# Maximum gap near the Fermi level and change in volume per atom of point defects in crystals that contain nitrogen

The maximum gap near the Fermi level and change in volume per atom of 12 point defects in crystals that contain nitrogen are tabulated below. I obtained them from calculations with PBEsol, carried out in the unnamed plane-wave code.

```
crystal     crystal structure                                                              defect  max. gap near the Fermi level (eV)  change in volume (%)
YAl2N3                 P2_1/m                                           O-doped, cell of 24 atoms                                1.41                −1.196
SiGe5N8                    Pm                                          Se-doped, cell of 28 atoms                                1.48                 3.199
Al5In3N8                   Pm                                          Ge-doped, cell of 32 atoms                                1.41                −1.363
YAl4N5                   C2/m                                          Cd-doped, cell of 60 atoms                                1.83                 1.573
ScAl2GaN4                  Pm   Hf-doped, +3% biaxial strain in the (010) plane, cell of 32 atoms                                2.64                 0.211
Ca2NCl                   R-3m                                          Ge-doped, cell of 28 atoms                                1.05                 5.851
LaN3O6                    R3m                                                             6.67% C                                2.01                 0.529
Si2GeN4                    Pm                                           O-doped, cell of 28 atoms                                3.04                 1.337
Al2GaInN4                  Cm                                           S-doped, cell of 32 atoms                                1.44                 4.481
MgScGaSnN4                 Pm  C-doped, +3.6% biaxial strain in the (100) plane, cell of 32 atoms                                0.37                 1.348
Ge2N2O                 Cmc2_1                                          In-doped, cell of 40 atoms                                2.43                 2.445
Sc4AlN5                  Immm                                                               10% O                                0.37                −0.375
```

Ge-doped Ca2NCl has the largest change in volume per atom in the table, at 5.851 %, and Ge-doped Al5In3N8 the smallest change in volume per atom, at −1.363 %. There is no consistent pattern linking change in volume per atom to maximum gap near the Fermi level among these entries. Crystals that contain aluminium (6 of them) average 0.555 % in change in volume per atom, while the remaining ones average 2.451 %.